This table contains 6 crystals of space group P4/mmm. Their density of states near the Fermi level and maximum atomic spin moment were computed in GPAW with MS2. Prior to these calculations, all structures were relaxed with PBE.

| crystal | DOS within 0.2 eV of the Fermi level (states/eV per atom) | max. spin moment of an atom (μB) |
|---|---|---|
| Co2AgIr | 0.715 | 2.1 |
| NaLaRu2O6 | 0.417 | 1.3 |
| KLaRu2O6 | 0.504 | 1.1 |
| Ti2AlCo | 0.903 | 1.1 |
| NiAu | 0.796 | 0.8 |
| Al2CoCu | 0.317 | 0.8 |

The maximum atomic spin moment does not follow the density of states near the Fermi level in any clear way here.